For this part of the report we calculated the band gap and bulk modulus of 8 crystals that contain carbon using r2SCAN+D3(BJ) in the unnamed plane-wave code, and the results are collected in the table.

| crystal | structure | band gap (eV) | bulk modulus (GPa) |
|---|---|---|---|
| Se2C | rutile | 2.5 | 5 |
| CS2 | rutile | 3.2 | 5 |
| CSO | R3m | 5.1 | 7 |
| Te2H16C11 | P-1 | 0.5 | 10 |
| HgH4C3NCl2 | P-1 | 3.0 | 13 |
| PH2C8SF3 | P-1 | 1.6 | 14 |
| CuH12C4N20F2 | P4nc | 1.6 | 29 |
| ScC | rock salt | 0.0 | 165 |

Most of the time, the crystals whose bulk modulus is higher are the ones whose band gap is smaller. One case that goes against this is CSO compared with Se2C. With a bulk modulus of 7 GPa against 5 GPa, CSO has the higher bulk modulus, but its band gap of 5.1 eV is larger than the 2.5 eV of Se2C.